Computed interlayer binding energy and mean nearest-neighbour distance, sheets that contain selenium

For 8 sheets that contain selenium, interlayer binding energy and mean nearest-neighbour distance were calculated with PET-OMAD-S+D3(BJ), using UPET 0.3.1. The results are collected below.

```
crystal                            form  binding energy of the two layers (J/m²)  mean nearest-neighbour distance (Å)
GaInTeSe           parallel, Se over Te                                    0.332                                 2.61
Bi2Te2Se        turned 180°, Te over Te                                    0.381                                 3.01
GaInSe2   turned 180°, Se over a hollow                                    0.492                                 2.54
SnSeS             turned 180°, S over S                                    0.504                                 2.61
ZnSnSe2            parallel, Se over Zn                                    0.545                                 2.53
MoSe2              parallel, Se over Se                                    0.580                                 2.50
Y2Te2Se          turned 180°, Te over Y                                    0.612                                 2.93
Sb2TeSeS        turned 180°, Te over Sb                                    0.639                                 2.82
```

No crystal in the table exceeds the interlayer binding energy of Sb2TeSeS, 0.639 J/m², and none falls below that of GaInTeSe, 0.332 J/m². Across these crystals, the interlayer binding energy varies without a clear dependence on the mean nearest-neighbour distance.